We calculated the maximum zone-centre phonon frequency without LO shift, minimum optical phonon frequency, mean nearest-neighbour distance and formation energy of 6 crystals of two elements. The method was SevenNet-0+D3(BJ), and the program was SevenNet 0.13.0. The results are in the table.

| crystal | max. phonon at Γ, no LO shift (cm⁻¹) | min. optical phonon at Γ (cm⁻¹) | mean nearest-neighbour distance (Å) | formation energy (eV/atom) |
|---|---|---|---|---|
| Ge3N4 (I-43d) | 787.02 | 132.5 | 1.8563 | -0.1837 |
| Zr3N4 (I-43d) | 727.70 | 87.0 | 2.0837 | -1.3598 |
| Sn3N4 (P6_3/m) | 726.80 | 56.0 | 2.0452 | 0.1436 |
| SnO2 (I4_1/amd) | 696.02 | 127.7 | 2.0749 | -1.7083 |
| ZrO2 (I4_1/amd) | 598.23 | 130.8 | 2.0897 | -3.3725 |
| InSe (R3m) | 235.00 | 15.9 | 2.6634 | -0.5014 |

- We saw a tendency in the table. Where the maximum zone-centre phonon frequency without LO shift was higher, the mean nearest-neighbour distance was mostly smaller.
- Compare Zr3N4 with Sn3N4. The maximum zone-centre phonon frequency without LO shift of Zr3N4 was 727.70 cm⁻¹, that of Sn3N4 was 726.80 cm⁻¹. The mean nearest-neighbour distance came to 2.0837 Å and 2.0452 Å. So the mean nearest-neighbour distance of Zr3N4 was larger, against the tendency.
- Of all the crystals, InSe reached the largest mean nearest-neighbour distance: 2.6634 Å. Ge3N4 had the smallest mean nearest-neighbour distance: 1.8563 Å.